**Crystals that contain vanadium: density of states near the Fermi level, formation energy and volume per atom**

The table gives calculated density of states near the Fermi level, formation energy and volume per atom for 6 crystals that contain vanadium. The calculations were done in VASP at the revTPSS level.

| crystal | structure | DOS within 0.2 eV of the Fermi level (states/eV per atom) | formation energy (eV/atom) | volume per atom (Å³) |
|---|---|---|---|---|
| Ta2VC3 | P-3m1 | 0.39 | -0.6530 | 10.4 |
| HfTa2NbV2C4 | Pm | 0.27 | -0.6388 | 12.1 |
| V2AlC | P6_3/mmc | 0.55 | -0.5842 | 11.8 |
| Nb2VC3 | P-3m1 | 0.42 | -0.5510 | 10.5 |
| Ti2VWSi4 | Pmmm | 0.56 | -0.4385 | 13.8 |
| VGe2Sb | R3m | 0.75 | 0.1362 | 19.2 |

Looking at the density of states near the Fermi level, the two ends are VGe2Sb (0.75 states/eV per atom) and HfTa2NbV2C4 (0.27 states/eV per atom). Most of the time, the crystals whose density of states near the Fermi level is higher are also the ones whose formation energy is higher. One case that goes against this is Ta2VC3 compared with HfTa2NbV2C4. With a density of states near the Fermi level of 0.39 states/eV per atom against 0.27 states/eV per atom, Ta2VC3 has the higher density of states near the Fermi level, but its formation energy of -0.6530 eV/atom is lower than the -0.6388 eV/atom of HfTa2NbV2C4.